The table below gives the maximum atomic spin moment, gap between filled and empty levels and distance to the site's neighbours of 16 point defects in crystals that contain hafnium, as calculated with PBEsol in the unnamed plane-wave code.

```
crystal    crystal structure                      defect  max. spin moment of an atom (μB)  gap between filled and empty levels (eV)  mean distance to neighbours (Å)
Hf2SiGeO8              I-4m2                     12.5% N                             0.502                                      0.09                            1.729
ZrHfGe2O8                I-4   N-doped, cell of 24 atoms                             0.520                                      0.76                            1.823
Hf2TiO6                 C222                    12.5% Ag                             0.173                                      0.00                            1.923
HfSn3O8                 C222   V-doped, cell of 48 atoms                             0.728                                      0.12                            1.956
HfO2                P4_2/nmc                     12.5% W                             1.046                                      0.84                            2.003
HfSnO4                  Pmma                     12.5% N                             0.642                                      0.64                            2.023
Zr2HfGeO8                 Pm  Sc-doped, cell of 24 atoms                             0.232                                      0.00                            2.048
ZrHf3O8                 Pmm2   N-doped, cell of 24 atoms                             0.492                                      0.21                            2.078
ZrHfO4                 I-4m2  Sc-doped, cell of 30 atoms                             0.086                                      0.00                            2.099
HfSiO4              I4_1/amd                     12.5% V                             0.902                                      0.73                            2.102
ZrHf2TiO8               C222   N-doped, cell of 48 atoms                             0.532                                      0.51                            2.108
Mg2HfSiO6                 R3  Sb-doped, cell of 40 atoms                             0.143                                      0.17                            2.135
Hf3Ge3N8                Imm2                     3.12% C                             0.326                                      0.45                            2.150
ThHf2O6                P-31m                     16.7% N                             0.595                                      0.54                            2.239
La2MgHfO6             P2_1/c                     4.17% N                             0.610                                      0.39                            2.311
HfNb3O6                  R-3  Br-doped, cell of 40 atoms                             0.180                                      0.00                            2.619
```

A tendency is apparent: the maximum atomic spin moment is mostly larger in those crystals where the gap between filled and empty levels is larger. Compare N-doped ZrHfGe2O8 and V-doped HfSn3O8: the gap between filled and empty levels is larger for N-doped ZrHfGe2O8 (0.76 eV against 0.12 eV), whereas the maximum atomic spin moment of N-doped ZrHfGe2O8 is smaller (0.520 μB against 0.728 μB). This does not follow the tendency. At the upper end of the range in maximum atomic spin moment stands HfO2 with 12.5% W, with 1.046 μB. At the lower end stands Sc-doped ZrHfO4, with 0.086 μB.